All 8 crystals that contain nickel in the table were calculated in MACE with MACE-MPA-0, and the Young's modulus and Poisson's ratio given are the resulting values.

| crystal | Young's modulus (GPa) | Poisson's ratio |
|---|---|---|
| TaNiWMo (F-43m) | 122.5 | 0.4193 |
| Ni3Au (Imm2) | 155.2 | 0.3456 |
| LaCo3Ni2 (Cmmm) | 122.3 | 0.3379 |
| FeCo2Ni (Cmmm) | 180.4 | 0.3234 |
| MnNi6Pt (Pmm2) | 203.7 | 0.3207 |
| Co3NiSi2 (Pm) | 255.8 | 0.3102 |
| Ta4CoNi3Si4 (Pm) | 300.1 | 0.2975 |
| Al8CoNi4Cu (P2/m) | 199.0 | 0.2645 |

The Young's modulus is highest for Ta4CoNi3Si4 and lowest for LaCo3Ni2, at 300.1 GPa and 122.3 GPa respectively. The Young's modulus and the Poisson's ratio run roughly against each other in this table, in that a higher Young's modulus usually comes with a lower Poisson's ratio. Comparing Co3NiSi2 and Al8CoNi4Cu shows an exception. The Young's modulus is higher for Co3NiSi2 (255.8 GPa) than for Al8CoNi4Cu (199.0 GPa). The Poisson's ratio, however, is higher for Co3NiSi2 (0.3102) than for Al8CoNi4Cu (0.2645).